Here we turn to 16 crystals of space group P3m1. Their formation energy and volume per atom, as listed in the table, come from calculations with PBE performed in GPAW 26.7.0. As for the mean atomic mass, it follows from the formula alone and is not a product of the calculations.

```
crystal     formation energy (eV/atom)  volume per atom (Å³)  mean atomic mass (u)
KNa3Au8                        -0.3370                21.912                   140
Si5Sn3                          0.2042                25.594                    62
Nb4Mo2C3N3                     -0.6463                10.618                    53
In2AsP                         -0.2408                27.837                    84
Ga3AsN4                         0.0273                13.148                    43
Si5Ge7                          0.0251                22.359                    54
AlGaInH9                        0.2290                11.758                    18
Si3Ge4Sn2C                      0.3772                22.453                    62
TaWN2                          -0.3480                12.547                    98
K3NaHg8                        -0.2311                31.290                   145
Al2CuIr                        -0.1532                14.554                    77
Si2PbC3                         0.5350                13.008                    50
HfSi4C5                        -0.1150                11.656                    35
SiGe4Pb3                        0.2193                28.640                   118
Ge11C                           0.2515                21.966                    68
MgZnO2                         -2.0207                12.274                    30
```

The volume per atom ranges from 10.618 Å³ for Nb4Mo2C3N3 to 31.290 Å³ for K3NaHg8. The table shows a general tendency for the volume per atom to rise with the mean atomic mass, even if individual crystals depart from it. A comparison of TaWN2 with Si5Ge7 runs the other way. With 98 u against 54 u, the mean atomic mass of TaWN2 is higher, while its volume per atom, 12.547 Å³ against 22.359 Å³, is smaller. Whether every crystal listed here can actually be made is not something such calculations reveal, and some are known only on paper.